# Calculated maximum atomic spin moment and maximum gap near the Fermi level of point defects in crystals that contain oxygen

The table below gives the maximum atomic spin moment and maximum gap near the Fermi level for 12 point defects in crystals that contain oxygen. All values were obtained from PBE calculations carried out in GPAW 26.7.0. The geometries underlying these results were relaxed with PBEsol in a preceding step.

| crystal | crystal structure | defect | max. spin moment of an atom (μB) | max. gap near the Fermi level (eV) |
|---|---|---|---|---|
| HfSiO4 | F-43m | Al-doped, cell of 24 atoms | 0.085 | 4.81 |
| BAsO4 | I-4 | Ge-doped, cell of 30 atoms | 0.102 | 4.37 |
| TiO2 | I4_1/amd | In-doped, +2.4% biaxial strain in the (001) plane, cell of 24 atoms | 0.047 | 3.54 |
| ZrO2 | P4_2/nmc | 25% Nb, −0.5% biaxial strain in the (001) plane | 0.708 | 3.23 |
| LiBrO4 | – | S-doped, sheet, cell of 24 atoms | 0.148 | 3.20 |
| HfO2 | P2_1/c | 6.25% N | 0.252 | 2.74 |
| HfTiO4 | P2_12_12 | Hf vacancy, cell of 23 atoms | 0.395 | 2.53 |
| Mg2ZnO3 | I4/mmm | 6.67% N, +0.75% biaxial strain in the (001) plane | 0.143 | 2.12 |
| LuScTa2O8 | P2 | Ir-doped, cell of 24 atoms | 1.084 | 2.00 |
| Sc3InO6 | R3 | Pb-doped, cell of 40 atoms | 0.214 | 1.99 |
| Ta2O5 | Pmmn | 10% N | 0.319 | 0.72 |
| InFe3O6 | R3 | Mg-doped, cell of 40 atoms | 3.652 | 0.24 |

- The maximum gap near the Fermi level ranges from 0.24 eV for Mg-doped InFe3O6 to 4.81 eV for Al-doped HfSiO4.
- For the majority of entries, a crystal whose maximum atomic spin moment is larger than that of another has a smaller maximum gap near the Fermi level.
- This trend is not without exceptions. ZrO2 with 25% Nb has a larger maximum atomic spin moment than Mg2ZnO3 with 6.67% N (0.708 μB against 0.143 μB), yet its maximum gap near the Fermi level is larger (3.23 eV against 2.12 eV).
- A further exception concerns the Hf vacancy in HfTiO4 and Pb-doped Sc3InO6: the Hf vacancy in HfTiO4 has the larger maximum atomic spin moment (0.395 μB against 0.214 μB), yet its maximum gap near the Fermi level of 2.53 eV is larger than the 1.99 eV found for Pb-doped Sc3InO6.